The table lists the band gaps of 10 crystals of three elements, calculated with PBE in FLEUR MaX-R8.1. The crystal structures used here had previously been relaxed with PBEsol. Unlike the other columns, the mean atomic mass is determined by the formula alone and was not calculated.

| crystal | band gap (eV) | mean atomic mass (u) |
|---|---|---|
| Li2HfF6 (P-31m) | 7.8 | 34.04 |
| ZrSiC2 (R3m) | 1.0 | 35.83 |
| Y2AlN3 (P-3m1) | 0.5 | 41.14 |
| NbVC2 (P-6m2) | 0.0 | 41.97 |
| MgIn2O4 (spinel) | 2.1 | 45.42 |
| ZnCr2Ni3 (P4/mmm) | 0.0 | 57.58 |
| CuBiO2 (Pnma) | 0.6 | 76.13 |
| Ni2PdSn (Heusler) | 0.0 | 85.63 |
| Hf8Si7Ge (C2/m) | 0.0 | 106.07 |
| Tl2CS (R-3m) | 0.0 | 113.21 |

Mean atomic mass and band gap are negatively correlated in this set: crystals whose mean atomic mass is higher mostly have a smaller band gap. Compared with NbVC2, CuBiO2 combines a higher mean atomic mass (76.13 u versus 41.97 u) with a larger band gap (0.6 eV versus 0.0 eV), contrary to the tendency stated above.